**Maximum atomic spin moment and gap between filled and empty levels computed for a set of point defects in crystals that contain lanthanum**

Using r2SCAN in the unnamed code, we computed the maximum atomic spin moment and gap between filled and empty levels of 6 point defects in crystals that contain lanthanum. The table summarizes these results.

```
crystal    crystal structure                        defect  max. spin moment of an atom (μB)  gap between filled and empty levels (eV)
La2ScInO6             P2_1/c    Pb-doped, cell of 40 atoms                             0.157                                     0.231
LaBr3                 P6_3/m  Br vacancy, cell of 23 atoms                             0.181                                     0.340
La3NbO7                 Cmcm  Nb vacancy, cell of 43 atoms                             0.855                                     0.000
LaAlO3                  R-3c    Ta-doped, cell of 40 atoms                             0.899                                     0.831
LaNbO4                I4_1/a                        10% Ce                             0.944                                     1.026
La2O3                  P-3m1     V-doped, cell of 45 atoms                             1.445                                     1.455
```

Crystals with a larger maximum atomic spin moment tend to have a larger gap between filled and empty levels. The trend is not strict. An exception appears for the Nb vacancy in La3NbO7 and Pb-doped La2ScInO6. Their maximum atomic spin moments are 0.855 μB and 0.157 μB, so the maximum atomic spin moment of the Nb vacancy in La3NbO7 is larger. Their gaps between filled and empty levels are 0.000 eV and 0.231 eV, so the gap between filled and empty levels of the Nb vacancy in La3NbO7 is smaller. The gap between filled and empty levels spans from 0.000 eV for the Nb vacancy in La3NbO7 to 1.455 eV for V-doped La2O3.